Calculations with PBEsol in the unnamed code gave effective electron mass and Poisson's ratio for 9 crystals that contain copper. The results are listed below.

```json
[
  {"crystal": "ScAlCuAgS4 (I-4)", "electron mass (mₑ)": 1.41, "Poisson's ratio": 0.41},
  {"crystal": "Rb2CuAuO2 (C2/m)", "electron mass (mₑ)": 1.04, "Poisson's ratio": 0.34},
  {"crystal": "LuCuO2 (R-3m)", "electron mass (mₑ)": 0.65, "Poisson's ratio": 0.37},
  {"crystal": "AlGaCu2O4 (P2/c)", "electron mass (mₑ)": 0.57, "Poisson's ratio": 0.32},
  {"crystal": "Al2GaInCu4O8 (C2/m)", "electron mass (mₑ)": 0.56, "Poisson's ratio": 0.33},
  {"crystal": "KCuO (I4/mmm)", "electron mass (mₑ)": 0.52, "Poisson's ratio": 0.31},
  {"crystal": "ScGaCu2O4 (P-3m1)", "electron mass (mₑ)": 0.48, "Poisson's ratio": 0.35},
  {"crystal": "ZnGaCuS3 (Cm)", "electron mass (mₑ)": 0.13, "Poisson's ratio": 0.31},
  {"crystal": "GaCuTeS (Cc)", "electron mass (mₑ)": 0.08, "Poisson's ratio": 0.30}
]
```

Crystals with a larger effective electron mass mostly have a higher Poisson's ratio as well. Compare AlGaCu2O4 and ScGaCu2O4. For AlGaCu2O4, the effective electron mass is 0.57 mₑ, for ScGaCu2O4 it is 0.48 mₑ. So the effective electron mass of AlGaCu2O4 is larger. But the Poisson's ratio of AlGaCu2O4, 0.32, is lower than that of ScGaCu2O4, 0.35. ScAlCuAgS4 has the largest effective electron mass in the table, 1.41 mₑ. The smallest effective electron mass belongs to GaCuTeS, with 0.08 mₑ.